Scope: 13 films that contain phosphorus. Quantities: minimum direct gap and ionisation energy. All were calculated with PBE in GPAW.

| crystal | crystal structure | film | minimum direct gap (eV) | ionisation energy (eV) |
|---|---|---|---|---|
| Al3AsP2(11-20) | P3m1 | 7.9 Å | 1.5 | 5.603 |
| AlIn2As2P(010) | Cm | 6.3 Å | 1.0 | 5.204 |
| Al5As2P3(100) | Imm2 | 7.9 Å | 1.4 | 5.481 |
| InTlP2(11-20) | R3m | 10.7 Å | 0.5 | 5.056 |
| CdP2(010) | Pna2_1 | 5.5 Å | 0.9 | 4.468 |
| Al4SbAs2P(11-20) | – | 8 Å, Sb at the surface | 1.2 | 5.170 |
| Al4GaAs2P3(100) | Imm2 | 5.9 Å | 0.6 | 5.327 |
| In2SbP(11-20) | – | 9 Å, Sb at the surface | 0.9 | 4.867 |
| LiPS3(110) | C2/m | 11.3 Å | 2.1 | 6.431 |
| AlInP2(11-20) | R3m | 10.1 Å | 1.4 | 5.460 |
| SrZnPF(100) | P4/nmm | 4.0 Å | 1.3 | 4.439 |
| LiMgP(10-10) | P-62m | 11.3 Å | 0.8 | 3.761 |
| ScPO4(110) | I4_1/amd | 9.4 Å | 4.1 | 7.829 |

Sorting by ionisation energy roughly sorts by minimum direct gap too. A higher ionisation energy mostly means a larger minimum direct gap. An exception: Al4GaAs2P3(100) has a higher ionisation energy than SrZnPF(100) (5.327 eV, 4.439 eV), but a smaller minimum direct gap (0.6 eV, 1.3 eV). The minimum direct gap of ScPO4(110) is the largest in the set (4.1 eV). The minimum direct gap of InTlP2(11-20) is the smallest (0.5 eV).